This table gives calculated density of states near the Fermi level and maximum atomic spin moment for 10 films with (110) faces. The method is PBE, and the calculations were done in SIESTA. The structures were relaxed with a different method, PBEsol, before these calculations.

| crystal | crystal structure | film | DOS within 0.2 eV of the Fermi level (states/eV per atom) | max. spin moment of an atom (μB) |
|---|---|---|---|---|
| MnZn(110) | CsCl type | 8.3 Å | 0.874 | 3.5 |
| FeCoB(110) | Fmmm | 5.3 Å | 0.840 | 2.9 |
| ZnFeNi2(110) | Pmmm | 6.1 Å | 0.717 | 2.9 |
| Fe2CoNiB2(110) | Fmm2 | 7.1 Å | 0.768 | 2.8 |
| FeRu2Sn(110) | Heusler | 4.3 Å | 1.397 | 2.8 |
| Fe(110) | bcc | 9.8 Å | 1.122 | 2.6 |
| AlFe2Co(110) | P4/mmm | 3.8 Å | 0.841 | 2.5 |
| Co3Pd2(110) | I4/mmm | 7.4 Å | 1.034 | 2.1 |
| CoAg(110) | P4/nmm | 3.9 Å | 0.888 | 1.9 |
| TiCo2Sn(110) | Heusler | 8.5 Å | 0.764 | 0.7 |

Sorted by maximum atomic spin moment, the crystals show no orderly pattern in their densities of states near the Fermi level. The density of states near the Fermi level ranges from 0.717 states/eV per atom for ZnFeNi2(110) to 1.397 states/eV per atom for FeRu2Sn(110).